For 7 films that contain silicon we calculated work function and density of states near the Fermi level with PBEsol, using SIESTA, and collected the results in the table. Before these calculations, the structures were relaxed with LDA.

| crystal | crystal structure | film | work function (eV) | DOS within 0.2 eV of the Fermi level (states/eV per atom) |
|---|---|---|---|---|
| ScCoSi(010) | Pnma | 5.9 Å | 3.94 | 0.909 |
| Ni2SiGe(010) | Pmc2_1 | 16.8 Å | 4.19 | 0.426 |
| SiGe2C(11-20) | R3m | 8.8 Å | 4.47 | 0.297 |
| NbSiC2(10-10) | P6_3mc | 8.3 Å | 4.63 | 0.332 |
| Pd2Si(10-10) | P-62m | 16.7 Å | 4.69 | 0.213 |
| NiSi(100) | Pnma | 7.6 Å | 4.72 | 0.556 |
| Ni2PdPtSi2(11-20) | P3m1 | 5.8 Å | 4.90 | 0.529 |

In this table, the work function and the density of states near the Fermi level are not related in any clear way. Pd2Si(10-10) and NiSi(100) have nearly the same work function (4.69 eV and 4.72 eV) but clearly different densities of states near the Fermi level: 0.213 states/eV per atom and 0.556 states/eV per atom. The highest density of states near the Fermi level in the table belongs to ScCoSi(010), at 0.909 states/eV per atom. At the other end is Pd2Si(10-10), with 0.213 states/eV per atom.